### Mean nearest-neighbour distance, density and elastic constant C12 in crystals of space group Fm-3m

This entry collects mean nearest-neighbour distance, density and elastic constant C12 for 8 crystals of space group Fm-3m. None of the values is measured: I calculated all of them in LAMMPS with EAM.

```
crystal  mean nearest-neighbour distance (Å)  density (g/cm³)  C12 (GPa)
NiAu7                                   2.85             18.3        157
AlPd7                                   2.76             10.7        154
NiMo3                                   2.68              9.7        133
AgMo3                                   2.77             10.0        156
FeNi7                                   2.49              8.8        144
Mg7Ti                                   3.13              2.1         40
Au7Pt                                   2.87             19.5        157
CoCu3                                   2.51              8.5        136
```

A higher density mostly goes with a higher elastic constant C12 in this table. The tendency does not hold for AlPd7 and AgMo3: with 10.7 g/cm³ the density of AlPd7 is higher than the 10.0 g/cm³ of AgMo3, while the elastic constant C12 of AlPd7, 154 GPa, is lower than that of AgMo3, 156 GPa.